# The product of resistivity and mean free path and maximum zone-centre phonon frequency without LO shift of crystals of space group P4/mmm

I ran PBEsol calculations in VASP for 14 crystals of space group P4/mmm, and the table collects the resulting product of resistivity and mean free path and maximum zone-centre phonon frequency without LO shift.

| crystal | resistivity × mean free path (×10⁻¹⁶ Ω m²) | max. phonon at Γ, no LO shift (cm⁻¹) |
|---|---|---|
| BaPd2P2 | 21.94 | 325.13 |
| Ti2InW | 13.55 | 289.07 |
| AlRh2Mo | 13.28 | 348.03 |
| In4NiAg | 10.86 | 187.76 |
| In4NiAu | 10.71 | 188.38 |
| In4AuPd | 10.71 | 166.56 |
| SrLiO2 | 10.67 | 535.75 |
| LiInPt2 | 10.26 | 384.09 |
| LiBi | 9.72 | 268.98 |
| Ti3Ni2Mo | 8.36 | 292.70 |
| InCuSn2 | 8.02 | 136.09 |
| NiW | 6.54 | 225.52 |
| CuIr2W | 5.92 | 236.42 |
| TiTaMo2 | 4.89 | 283.50 |

There is no obvious pattern connecting the maximum zone-centre phonon frequency without LO shift with the product of resistivity and mean free path in this set. If I sort the table by product of resistivity and mean free path, BaPd2P2 comes out on top at 21.94 ×10⁻¹⁶ Ω m² and TiTaMo2 at the bottom at 4.89 ×10⁻¹⁶ Ω m².